Here we list 7 crystals of space group Cmm2 together with their Drude plasma energy, lattice parameter b and lattice parameter c. The values are results of r2SCAN calculations that we run in the unnamed plane-wave code.

| crystal | Drude plasma energy (eV) | b (Å) | c (Å) |
|---|---|---|---|
| TiVSiGe | 4.6 | 4.394 | 7.43 |
| TaWMo2 | 6.8 | 4.539 | 8.98 |
| TiTaW2 | 5.8 | 4.567 | 9.08 |
| TaNbW2 | 7.1 | 4.605 | 9.10 |
| TaNbMo2 | 7.2 | 4.623 | 9.01 |
| TiNbSiGe | 4.8 | 4.640 | 7.55 |
| HfTiSiGe | 4.3 | 4.725 | 7.50 |

TaNbMo2 shows the highest Drude plasma energy in the table, at 7.2 eV, while HfTiSiGe has the lowest, at 4.3 eV. The table shows a tendency for lattice parameter c and Drude plasma energy to rise together.

Compare TiTaW2 with TaWMo2: TiTaW2 has the larger lattice parameter c, 9.08 Å against 8.98 Å, while its Drude plasma energy of 5.8 eV is lower than the 6.8 eV of TaWMo2. A nearly equal lattice parameter c (9.08 Å for TiTaW2, 9.10 Å for TaNbW2) does not bring a similar Drude plasma energy here, since the values are 5.8 eV and 7.1 eV. For the 3 crystals that contain germanium, the mean Drude plasma energy is 4.6 eV. For all others it is 6.7 eV.